### Density, formation energy and lattice parameter a of crystals of space group I4/mmm that contain antimony

Using UPET 0.3.1 with PET-MAD-S 1.6, we obtained the density, formation energy and lattice parameter a of 11 crystals of space group I4/mmm that contain antimony, listed in the table below.

| crystal | density (g/cm³) | formation energy (eV/atom) | a (Å) |
|---|---|---|---|
| K5Ba2Sb3 | 3.1 | −0.8068 | 5.8872 |
| K5Sr2Sb3 | 2.9 | −0.8055 | 5.7171 |
| Ca2Sb | 3.6 | −1.0570 | 4.7435 |
| LiAu2Sb2 | 8.5 | −0.0523 | 4.6678 |
| La2Sb | 6.7 | −1.0617 | 4.6365 |
| Sb2TeS2 | 5.6 | −0.0324 | 4.4600 |
| BaRh2Sb2 | 7.7 | −0.7774 | 4.3157 |
| InAu3Sb2 | 11.3 | −0.0420 | 4.0111 |
| ZnAu2Sb2 | 10.2 | 0.2423 | 3.8621 |
| AgAu2Sb2 | 10.8 | 0.2441 | 3.8514 |
| CuAu2Sb2 | 10.6 | 0.3634 | 3.7602 |

Crystals with a higher density mostly have a smaller lattice parameter a. An exception appears between LiAu2Sb2 (density 8.5 g/cm³, lattice parameter a 4.6678 Å) and Sb2TeS2 (density 5.6 g/cm³, lattice parameter a 4.4600 Å). The density is higher for LiAu2Sb2, but its lattice parameter a is larger. The mean lattice parameter a is 4.0305 Å for the 5 crystals that contain gold and 4.9600 Å for the remaining ones.